Below you'll find the density and mean nearest-neighbour distance of 10 crystals of four elements. Everything was calculated in VASP at the SCAN level. The mean atomic mass follows directly from the chemical formula, so no calculation was needed for it.

| crystal | structure | density (g/cm³) | mean atomic mass (u) | mean nearest-neighbour distance (Å) |
|---|---|---|---|---|
| GeSn2Te2Se | P-3m1 | 6.3 | 107.4 | 3.00 |
| Mg2Cd2Te3Se | R3m | 4.7 | 91.9 | 2.72 |
| HfPbBi2O6 | Pmm2 | 8.8 | 90.0 | 2.13 |
| ZrPbBi2O6 | Pmm2 | 7.8 | 81.2 | 2.14 |
| K2PbPBr | Cmmm | 3.7 | 79.3 | 2.98 |
| AlIn3SbP3 | Cm | 4.6 | 73.3 | 2.51 |
| Ta2Nb3VN6 | P3 | 9.7 | 64.6 | 2.06 |
| BaNbAsO6 | P312 | 5.0 | 44.6 | 1.96 |
| TiAl2PbO6 | P4/mmm | 6.8 | 40.5 | 1.96 |
| Al3Ga2InN6 | Cm | 5.0 | 34.9 | 1.91 |

In most cases, a crystal with a larger mean nearest-neighbour distance also has a higher mean atomic mass. One exception is K2PbPBr against HfPbBi2O6: K2PbPBr has the larger mean nearest-neighbour distance (2.98 Å versus 2.13 Å), but its mean atomic mass is lower, 79.3 u versus 90.0 u. GeSn2Te2Se has the largest mean nearest-neighbour distance here, 3.00 Å. At the other end is Al3Ga2InN6, with 1.91 Å.